Here we consider 6 crystals of space group P-43m that contain tellurium and report their density, lattice parameter a and formation energy, which were calculated at the SevenNet-l3i5 level with SevenNet. The mean atomic mass simply reflects the formula of each crystal and is not a calculated result.

| crystal | mean atomic mass (u) | density (g/cm³) | a (Å) | formation energy (eV/atom) |
|---|---|---|---|---|
| Cd4Te3Se | 113.9 | 5.4 | 6.529 | -0.5029 |
| Zn3CdTe4 | 102.4 | 5.5 | 6.296 | -0.4740 |
| Cd4TeSe3 | 101.8 | 5.4 | 6.310 | -0.5826 |
| Zn4Te3S | 84.5 | 5.2 | 6.008 | -0.5241 |
| Be3CdTe4 | 81.2 | 5.1 | 5.942 | -0.3600 |
| ScCoTe | 77.2 | 6.5 | 6.176 | -0.3369 |

A higher mean atomic mass generally goes along with a larger lattice parameter a in this set. Among the departures from this tendency is Zn3CdTe4. Its mean atomic mass of 102.4 u exceeds the 101.8 u of Cd4TeSe3, whereas its lattice parameter a (6.296 Å) is smaller than the 6.310 Å found for Cd4TeSe3. Among these crystals, Cd4Te3Se has the largest lattice parameter a, at 6.529 Å, while Be3CdTe4 has the smallest, at 5.942 Å.